**Calculated Fermi velocity and mean nearest-neighbour distance of crystals with the rock-salt structure**

The table below lists the Fermi velocity and mean nearest-neighbour distance of 13 crystals with the rock-salt structure, which I calculated with MS2 in GPAW. One column differs from the others: the mean atomic mass is given by the formula, not by the calculations.

| crystal | mean Fermi velocity (×10⁵ m/s) | mean nearest-neighbour distance (Å) | mean atomic mass (u) |
|---|---|---|---|
| TiN | 7.5 | 2.1170 | 30.9 |
| VN | 4.4 | 2.0560 | 32.5 |
| AlAs | 7.3 | 2.6225 | 51.0 |
| ZrN | 10.3 | 2.2832 | 52.6 |
| SnC | 6.5 | 2.3645 | 65.4 |
| ScSb | 7.2 | 2.9211 | 83.4 |
| HfN | 11.0 | 2.2544 | 96.2 |
| ZnTe | 6.9 | 2.8160 | 96.5 |
| SnAs | 15.0 | 2.8495 | 96.8 |
| TaP | 7.4 | 2.5164 | 106.0 |
| SnSb | 14.0 | 3.0307 | 120.2 |
| HgTe | 8.8 | 2.9954 | 164.1 |
| LuBi | 7.7 | 3.0608 | 192.0 |

At one end of the range in mean nearest-neighbour distance stands LuBi with 3.0608 Å, at the other VN with 2.0560 Å. On the whole, crystals with a larger mean nearest-neighbour distance also have a higher mean atomic mass, though the rule is not strict. I would point to AlAs and HfN as a case that goes against this. Although AlAs has the larger mean nearest-neighbour distance (2.6225 Å, compared with 2.2544 Å), its mean atomic mass (51.0 u) is lower than that of HfN (96.2 u). Along TiN 2.1170 Å, ZrN 2.2832 Å, HfN 2.2544 Å, as the changing element moves down its group, the mean nearest-neighbour distance shows no steady rise or fall. A near match in mean nearest-neighbour distance, 3.0307 Å for SnSb and 3.0608 Å for LuBi, does not carry over to the mean atomic mass, which is 120.2 u and 192.0 u.